Listed here are density of states near the Fermi level and formation energy for 8 crystals of space group I4/mmm. They were obtained from calculations with VASP at the PBE level. Mean atomic masses follow from the formula of each crystal and are not results of the calculations.

| crystal | mean atomic mass (u) | DOS within 0.2 eV of the Fermi level (states/eV per atom) | formation energy (eV/atom) |
|---|---|---|---|
| Sr2MoO4 | 48 | 0.36 | -2.5081 |
| Cs2AgF4 | 64 | 0.48 | -2.1008 |
| Sr2CuI2Cl4 | 70 | 0.36 | -1.5447 |
| ZrCd2 | 105 | 0.64 | -0.1195 |
| MgIn3 | 92 | 0.44 | -0.0415 |
| In2Ni | 96 | 0.56 | 0.0287 |
| CuPt2O3 | 84 | 0.58 | 0.1767 |
| Ge2Sn | 88 | 0.54 | 0.2346 |

Crystals with a higher mean atomic mass tend to have a higher density of states near the Fermi level as well, though not in every case. A counterexample is MgIn3 against CuPt2O3: its mean atomic mass is higher (92 u against 84 u), but its density of states near the Fermi level of 0.44 states/eV per atom is lower than the 0.58 states/eV per atom of CuPt2O3.